Data for crystals of space group P-6m2 that contain oxygen: density, mean nearest-neighbour distance and band gap

This table contains calculated density, mean nearest-neighbour distance and band gap for 6 crystals of space group P-6m2 that contain oxygen. Method: PBEsol+D3(BJ). Code: VASP 6.6.1. Mean atomic mass: computed from the formula, independent of the calculations.

| crystal | mean atomic mass (u) | density (g/cm³) | mean nearest-neighbour distance (Å) | band gap (eV) |
|---|---|---|---|---|
| KCdCO3F | 33 | 4.009 | 1.753 | 1.98 |
| KCdCClO3 | 35 | 3.712 | 1.870 | 1.56 |
| KCdHCO3 | 30 | 3.908 | 1.646 | 1.39 |
| ZnIn2SnO6 | 51 | 6.745 | 2.032 | 0.00 |
| ZnIn2GeO6 | 46 | 6.508 | 1.963 | 0.00 |
| ZnIn2SiO6 | 42 | 6.112 | 1.898 | 0.00 |

The ranking by mean atomic mass and the ranking by mean nearest-neighbour distance coincide without exception. The mean nearest-neighbour distance ranges from 1.646 Å for KCdHCO3 to 2.032 Å for ZnIn2SnO6. The mean nearest-neighbour distance increases steadily down the group: ZnIn2SiO6 1.898 Å, ZnIn2GeO6 1.963 Å, ZnIn2SnO6 2.032 Å.